The table lists effective hole mass, mean nearest-neighbour distance, density and minimum direct gap for 6 crystals that contain silicon. All values were calculated with PBEsol in Quantum ESPRESSO.

| crystal | hole mass (mₑ) | mean nearest-neighbour distance (Å) | density (g/cm³) | minimum direct gap (eV) |
|---|---|---|---|---|
| Si5Ge9 (R3m) | 0.11 | 2.401 | 4.35 | 0.5 |
| Si5SnC6 (P3m1) | 0.61 | 1.899 | 4.08 | 2.5 |
| SiGeO4 (P6_3) | 2.11 | 1.638 | 2.75 | 4.4 |
| TiSi2O6 (C2) | 2.75 | 1.642 | 2.53 | 4.4 |
| HfSiCO6 (P1) | 2.78 | 1.519 | 4.92 | 4.7 |
| Zn2SiGeN4 (Pc) | 0.70 | 1.845 | 5.53 | 2.6 |

The minimum direct gap and the mean nearest-neighbour distance tend to move in opposite directions. Crystals with a larger minimum direct gap mostly have a smaller mean nearest-neighbour distance. For mean nearest-neighbour distance, Si5Ge9 leads with 2.401 Å. HfSiCO6 comes last with 1.519 Å.